The table lists the band gap, density and volume per atom of 8 crystals that contain phosphorus, as calculated with PBE+D3(BJ) in CP2K. The mean atomic mass is included for reference and follows from the formula rather than from the calculations.

```
crystal    structure  mean atomic mass (u)  band gap (eV)  density (g/cm³)  volume per atom (Å³)
Al4As3P           Cm                 45.46            1.4              3.4                 22.09
AlBPN            R3m                 20.69            0.8              3.0                 11.38
Al5SbAs3P         Cm                 51.24            1.1              3.6                 23.47
SnP2            Pa-3                 60.22            0.0              4.7                 21.21
Sr3BiP         Pm-3m                100.56            0.0              4.4                 37.58
AlGa3P4        P-43m                 45.01            1.7              3.7                 20.36
AlInAsP          R3m                 61.92            0.7              4.2                 24.23
GaSb2As2P       Imm2                 82.34            0.0              5.1                 26.90
```

A tendency is seen for the band gap to fall as the mean atomic mass rises: a higher mean atomic mass mostly goes with a smaller band gap. This tendency is not followed by Al4As3P and AlBPN. Although Al4As3P has the higher mean atomic mass (45.46 u, compared with 20.69 u for AlBPN), its band gap of 1.4 eV is larger than the 0.8 eV of AlBPN. A mean band gap of 1.1 eV is found for the 5 crystals that contain aluminium, compared with 0.0 eV for the rest.

Band gaps calculated with PBE+D3(BJ) are usually smaller than measured ones.